# Calculated net spin moment per atom, volume per atom and formation energy of crystals that contain nickel

Each row gives the net spin moment per atom, volume per atom and formation energy of one of 8 crystals that contain nickel, as calculated with PBE in VASP.

| crystal | structure | net moment per atom (μB) | volume per atom (Å³) | formation energy (eV/atom) |
|---|---|---|---|---|
| NiSnSb | Pbca | 0.00 | 20.7 | -0.17 |
| Ca2Ni2Ge | Fdd2 | 0.00 | 19.4 | -0.43 |
| ScNiSn | Pnma | 0.00 | 18.2 | -0.63 |
| Sr3Fe2Ni4P6 | Immm | 0.18 | 16.9 | -0.80 |
| Zr2NiSi4 | Cmcm | 0.00 | 15.9 | -0.68 |
| Mn2Cr2NiGe4 | Cmce | 1.11 | 14.3 | 0.12 |
| LaZnNi12 | Fm-3c | 0.31 | 12.8 | -0.10 |
| Li2Ni3Pd3 | Pbam | 0.26 | 12.7 | -0.17 |

As a rule, a larger volume per atom goes with a smaller net spin moment per atom, though not in every case. The tendency fails for Mn2Cr2NiGe4 and Li2Ni3Pd3. Although Mn2Cr2NiGe4 has the larger volume per atom (14.3 Å³ against 12.7 Å³), its net spin moment per atom is larger (1.11 μB against 0.26 μB).